Calculated values of density of states near the Fermi level and surface energy for films with (311) faces

Using r2SCAN in VASP, we calculate the density of states near the Fermi level and surface energy for each of 9 films with (311) faces. The table shows the values.

```json
[
  {"crystal": "Cu3Pt(311)", "crystal structure": "Cu3Au type", "film": "6.6 Å", "DOS within 0.2 eV of the Fermi level (states/eV per atom)": 0.363, "surface energy (J/m²)": 1.92},
  {"crystal": "Mg(311)", "crystal structure": "fcc", "film": "9.5 Å", "DOS within 0.2 eV of the Fermi level (states/eV per atom)": 0.486, "surface energy (J/m²)": 0.81},
  {"crystal": "Al2Pt(311)", "crystal structure": "antifluorite", "film": "7.1 Å", "DOS within 0.2 eV of the Fermi level (states/eV per atom)": 0.496, "surface energy (J/m²)": 1.86},
  {"crystal": "Ta(311)", "crystal structure": "bcc", "film": "4.5 Å", "DOS within 0.2 eV of the Fermi level (states/eV per atom)": 1.053, "surface energy (J/m²)": 2.89},
  {"crystal": "Fe3Pt(311)", "crystal structure": "Cu3Au type", "film": "6.6 Å", "DOS within 0.2 eV of the Fermi level (states/eV per atom)": 0.828, "surface energy (J/m²)": 2.27},
  {"crystal": "Pt(311)", "crystal structure": "fcc", "film": "4.7 Å", "DOS within 0.2 eV of the Fermi level (states/eV per atom)": 1.403, "surface energy (J/m²)": 1.89},
  {"crystal": "Ag(311)", "crystal structure": "fcc", "film": "4.9 Å", "DOS within 0.2 eV of the Fermi level (states/eV per atom)": 0.295, "surface energy (J/m²)": 1.04},
  {"crystal": "Ni3Si(311)", "crystal structure": "Cu3Au type", "film": "7.3 Å", "DOS within 0.2 eV of the Fermi level (states/eV per atom)": 0.886, "surface energy (J/m²)": 2.51},
  {"crystal": "NiSi2(311)", "crystal structure": "fluorite", "film": "19.5 Å", "DOS within 0.2 eV of the Fermi level (states/eV per atom)": 0.235, "surface energy (J/m²)": 1.41}
]
```

Of all entries, Pt(311) shows the highest density of states near the Fermi level (1.403 states/eV per atom) and NiSi2(311) the lowest density of states near the Fermi level (0.235 states/eV per atom). In most cases, a higher surface energy goes with a higher density of states near the Fermi level. Cu3Pt(311) and Al2Pt(311) go against this tendency: Cu3Pt(311) has the higher surface energy (1.92 J/m² against 1.86 J/m²), yet its density of states near the Fermi level is lower, 0.363 states/eV per atom against 0.496 states/eV per atom. Cu3Pt(311) and Pt(311) have nearly the same surface energy (1.92 J/m² and 1.89 J/m²), but clearly different values of density of states near the Fermi level: 0.363 states/eV per atom and 1.403 states/eV per atom.